## Table of minimum direct gap, density and lattice parameter a for crystals of space group R-3m that contain oxygen

The table lists the minimum direct gap, density and lattice parameter a of 6 crystals of space group R-3m that contain oxygen, calculated with MS2 in GPAW. The mean atomic mass is not a calculated result but follows from the formula.

```
crystal  minimum direct gap (eV)  mean atomic mass (u)  density (g/cm³)  a (Å)
LiGaO2                     4.325                    27             5.02  2.927
LiRhO2                     2.113                    35             6.17  3.048
ScAgO2                     2.800                    46             5.57  3.209
InAgO2                     1.247                    64             7.20  3.278
LaAgO2                     3.029                    70             6.01  3.818
LuAgO2                     2.951                    79             8.45  3.393
```

Where the lattice parameter a is larger, the mean atomic mass is usually higher as well. LaAgO2 runs against this: its lattice parameter a is larger than that of LuAgO2 (3.818 Å against 3.393 Å), yet its mean atomic mass is lower (70 u against 79 u). LaAgO2 has the largest lattice parameter a in the table (3.818 Å). The smallest belongs to LiGaO2 (2.927 Å).